Mean nearest-neighbour distance, formation energy and density of crystals that contain indium

This table gives 12 crystals that contain indium and their mean nearest-neighbour distance, formation energy and density. All values come from r2SCAN+rVV10 calculations run in VASP 6.6.1. Some of these crystals exist only on paper. Calculations of this kind do not show which of them can be made.

```
crystal      structure  mean nearest-neighbour distance (Å)  formation energy (eV/atom)  density (g/cm³)
InBPN             Pmm2                               1.8759                        0.54              4.0
InGe2SbS5          R3m                               2.5615                       -0.39              4.4
GaInP2            P3m1                               2.4058                       -0.38              4.5
In2SeS           P-6m2                               2.5850                       -0.69              5.1
InBN2             Pmm2                               1.5962                       -0.11              5.2
GaInN2           P-62m                               1.8959                        0.06              5.2
LiInSe2           R-3m                               2.7664                       -0.99              5.4
InAgSe2          P-4m2                               2.6146                       -0.49              5.7
BaMgIn3          I-4m2                               3.0594                       -0.50              5.8
InBSbN            P3m1                               2.0508                        0.20              6.2
In2Sb3As4N3       P3m1                               2.2691                        0.40              6.2
In4Te3            R-3m                               3.0670                       -0.34              6.6
```

- The formation energy and the mean nearest-neighbour distance tend to move in opposite directions. A higher formation energy usually goes with a smaller mean nearest-neighbour distance.
- In4Te3 goes against this tendency when set beside In2SeS. Its formation energy is higher (-0.34 eV/atom against -0.69 eV/atom). Its mean nearest-neighbour distance is larger (3.0670 Å against 2.5850 Å).
- The smallest mean nearest-neighbour distance is found for InBN2, with 1.5962 Å. The largest is found for In4Te3, with 3.0670 Å.